The table below lists the degree of spin polarisation near the Fermi level and net spin moment per atom of 7 crystals of space group P4/mmm that contain tungsten, all calculated with r2SCAN in VASP. The geometries were relaxed first, using PBEsol, and then kept fixed for these calculations.

\begin{tabular}{lrr}
\hline
crystal & degree of spin polarisation (\%) & net moment per atom (μB) \\
\hline
Mn3Zn4W & 14.21 & 1.3 \\
Co7W & 66.99 & 1.1 \\
Zn2FeW & 21.41 & 0.7 \\
Co6WMo & 13.98 & 0.3 \\
Al5CoW2 & 63.42 & 0.2 \\
CoPtW6 & 16.27 & 0.2 \\
Al5NiW2 & 66.27 & 0.1 \\
\hline
\end{tabular}

In this table we could not see any clear relation between the net spin moment per atom and the degree of spin polarisation near the Fermi level.